Below are 8 crystals that contain oxygen with their minimum direct gaps. The values come from calculations with revPBE, run in Elk 10.4.9. The geometries come from an earlier relaxation with PBE. The mean atomic mass needs no calculation. The formula alone fixes it.

<table>
<tr><th>crystal</th><th>structure</th><th>minimum direct gap (eV)</th><th>mean atomic mass (u)</th></tr>
<tr><td>SnPbBi2O6</td><td>R-3</td><td>1.9</td><td>84.0</td></tr>
<tr><td>HfO2</td><td>P4_2/mnm</td><td>4.0</td><td>70.2</td></tr>
<tr><td>La2SnPbO6</td><td>R-3</td><td>3.1</td><td>70.0</td></tr>
<tr><td>HfSnO4</td><td>Cmmm</td><td>2.2</td><td>60.2</td></tr>
<tr><td>MgCd2SnO4</td><td>Pmm2</td><td>1.8</td><td>54.0</td></tr>
<tr><td>NaLaSO</td><td>P4/nmm</td><td>3.3</td><td>52.5</td></tr>
<tr><td>Ti2SnPbO6</td><td>R-3</td><td>2.1</td><td>51.8</td></tr>
<tr><td>Sc2SnPbO6</td><td>R-3</td><td>3.3</td><td>51.2</td></tr>
</table>

At 4.0 eV, the minimum direct gap of HfO2 is the largest here. The minimum direct gap of MgCd2SnO4, 1.8 eV, is the smallest. No clear link between mean atomic mass and minimum direct gap appears in these data. Compare NaLaSO and Ti2SnPbO6. Their mean atomic mass is almost equal (52.5 u and 51.8 u), but their minimum direct gap is not (3.3 eV and 2.1 eV).